The table lists net spin moment per atom and work function for 8 films that contain titanium, calculated with r2SCAN in VASP 6.6.1. Structures used here come from an earlier relaxation with PBE.

```
crystal          crystal structure                    film  net moment per atom (μB)  work function (eV)
TiVO4(010)                    Cmmm                   9.9 Å                     0.167               5.753
Ti2CrN3(10-10)               P-3m1                  10.4 Å                     0.290               3.752
CaTiBePb2(100)              P4/nmm                   4.5 Å                     0.302               3.803
TiWO4(100)                    Imm2                   4.0 Å                     0.335               3.722
Ti5Se2S3(11-20)                  –  8 Å, Se at the surface                     0.371               3.888
ZrTiCrN3(010)                 Imm2                   6.6 Å                     0.423               2.996
Ti2In5(111)                      –  8 Å, Ti at the surface                     0.641               3.716
TiCrN2(110)                 P4/mmm                   4.2 Å                     0.759               3.286
```

Net spin moment per atom and work function tend to move in opposite directions here. Crystals with a larger net spin moment per atom mostly show a smaller work function. Ti5Se2S3(11-20) and Ti2CrN3(10-10) do not follow this tendency. Ti5Se2S3(11-20) has the larger net spin moment per atom (0.371 μB against 0.290 μB), but its work function is larger (3.888 eV against 3.752 eV). The largest net spin moment per atom in the table belongs to TiCrN2(110) (0.759 μB), the smallest to TiVO4(010) (0.167 μB).